Below are 11 crystals that contain gallium, each with its lattice thermal conductivity at 300 K, mean nearest-neighbour distance and maximum zone-centre phonon frequency without LO shift as calculated with PET-OMat-S+D3(BJ) in UPET 0.3.1.

```
crystal,lattice thermal conductivity at 300 K (W/(m K)),mean nearest-neighbour distance (Å),"max. phonon at Γ, no LO shift (cm⁻¹)"
Ga5AsP4 (Imm2),41.28,2.37,383.73
Ga2AsP (P-4m2),35.49,2.39,346.53
AlGaIn2P4 (P-4m2),35.14,2.42,428.34
GaAs (wurtzite),32.12,2.46,263.14
AlGa2AsP2 (Cm),29.79,2.37,438.12
GaCuO2 (R-3m),22.36,1.89,695.32
Ga3InAs4 (P-43m),17.77,2.50,248.84
Ga4In3As7 (R3m),11.61,2.50,259.97
Ga4In2Sb3As3 (P3m1),11.43,2.55,252.80
AlGaIn2Sb4 (P-4m2),9.43,2.72,311.90
GaInBP3 (P3m1),8.96,2.19,725.60
```

Where the maximum zone-centre phonon frequency without LO shift is higher, the mean nearest-neighbour distance is mostly smaller. AlGaIn2Sb4 departs from this tendency: its maximum zone-centre phonon frequency without LO shift is higher than that of Ga3InAs4 (311.90 cm⁻¹ against 248.84 cm⁻¹), yet its mean nearest-neighbour distance is larger (2.72 Å against 2.50 Å). The maximum zone-centre phonon frequency without LO shift ranges from 248.84 cm⁻¹ for Ga3InAs4 to 725.60 cm⁻¹ for GaInBP3.